Indium-doped crystals that contain silicon: substitution energy, change in volume per atom and distance to the site's neighbours

This table covers 17 indium-doped crystals that contain silicon. It shows substitution energy, change in volume per atom and distance to the site's neighbours. Each value is an r2SCAN result from the unnamed code.

```
crystal    crystal structure                      defect  substitution energy (eV)  change in volume (%)  mean distance to neighbours (Å)
MnSiN2                Pna2_1  In-doped, cell of 32 atoms                       4.6                  2.91                           2.0949
SiC                   P6_3mc  In-doped, cell of 32 atoms                       4.5                  3.18                           2.1194
VSiC2                   P3m1  In-doped, cell of 32 atoms                       3.0                  2.94                           2.1463
TaSiC2                  P3m1  In-doped, cell of 48 atoms                       2.6                  1.86                           2.1710
HfNi2Si2              I4/mmm  In-doped, cell of 25 atoms                       2.5                  3.38                           2.4625
Si6GeC5                 Pmm2  In-doped, cell of 48 atoms                       1.6                  2.17                           2.1872
MgGa2SiN4              I-42m  In-doped, cell of 40 atoms                       1.4                  1.68                           2.1169
Si2Ge                     Cm  In-doped, cell of 24 atoms                       1.1                  2.49                           2.5463
WSiGe                   Amm2  In-doped, cell of 24 atoms                       1.1                  1.95                           2.7667
MgCu2SiS4             Pmn2_1  In-doped, cell of 32 atoms                       0.9                  2.87                           2.4422
NiSi                   P2_13  In-doped, cell of 32 atoms                       0.8                  2.47                           2.5641
SiGe3                   P2/m  In-doped, cell of 32 atoms                       0.8                  1.43                           2.5653
Si5Sn                  P-3m1  In-doped, cell of 36 atoms                       0.8                  1.13                           2.6428
Si7Ge                     R3  In-doped, cell of 32 atoms                       0.7                  1.08                           2.6004
Si3Sn                   R-3m  In-doped, cell of 32 atoms                       0.3                 -0.20                           2.5436
Si2Sn                     Cm  In-doped, cell of 36 atoms                       0.2                 -0.17                           2.6126
Si5Sn3                  Amm2  In-doped, cell of 32 atoms                       0.1                 -0.31                           2.6342
```

Crystals with a higher substitution energy mostly have a larger change in volume per atom as well. The trend is not strict. Take In-doped TaSiC2 and In-doped MgCu2SiS4. In-doped TaSiC2 has the higher substitution energy, 2.6 eV against 0.9 eV. But its change in volume per atom is smaller, 1.86 % against 2.87 %. A mean change in volume per atom of 0.11 % holds for the 4 crystals that contain tin. The remaining crystals average 2.34 %. Of all the crystals here, In-doped HfNi2Si2 has the largest change in volume per atom. Its value is 3.38 %. The smallest change in volume per atom is that of In-doped Si5Sn3, -0.31 %. All defects here are neutral. Energies refer to atoms exchanged with the pure elements.